Calculated electron affinity, minimum direct gap and ionisation energy are tabulated for 11 films that contain gallium. Calculations were done with PBEsol in SIESTA 5.4.2. The geometries used here come from an earlier relaxation with r2SCAN.

```
crystal               crystal structure    film  electron affinity (eV)  minimum direct gap (eV)  ionisation energy (eV)
ScAl2GaO6(10-10)                  P-3m1   5.4 Å                   4.135                     2.29                     6.4
Ga3AlAs4(11-20)                    P3m1   4.0 Å                   3.637                     1.94                     5.5
AlGaIn2P4(010)                       Cm  10.0 Å                   4.229                     1.39                     5.3
AlGa2As2P(010)                       Cm   5.9 Å                   4.896                     0.70                     5.3
AlGaInAs3(11-20)                   P3m1   6.2 Å                   4.696                     0.63                     5.1
GaInAsN(11-20)                     P3m1   5.6 Å                   4.608                     0.72                     5.1
AlGa2As3(010)                      Imm2  12.1 Å                   4.106                     1.46                     5.1
Al2Ga3Sb5(100)                     Imm2   4.3 Å                   3.624                     1.38                     4.9
Al3GaBiAs3(11-20)                   R3m  10.3 Å                   4.191                     0.80                     4.6
Ga2InSb3(010)                      Imm2  20.2 Å                   3.978                     0.41                     4.4
Al2Ga3SbAs3N3(10-10)               P31m  15.4 Å                   4.063                     0.44                     4.3
```

A larger minimum direct gap mostly goes with a higher ionisation energy here. Compare Al2Ga3Sb5(100) (minimum direct gap 1.38 eV, ionisation energy 4.9 eV) with AlGa2As2P(010) (minimum direct gap 0.70 eV, ionisation energy 5.3 eV). Al2Ga3Sb5(100) has the larger minimum direct gap, yet the lower ionisation energy.

The tendency is also broken by Al3GaBiAs3(11-20) and AlGaInAs3(11-20). The minimum direct gap of Al3GaBiAs3(11-20) is larger than that of AlGaInAs3(11-20) (0.80 eV compared with 0.63 eV), yet Al3GaBiAs3(11-20) shows a lower ionisation energy (4.6 eV compared with 5.1 eV). Of all entries, ScAl2GaO6(10-10) has the largest minimum direct gap (2.29 eV) and Ga2InSb3(010) the smallest (0.41 eV).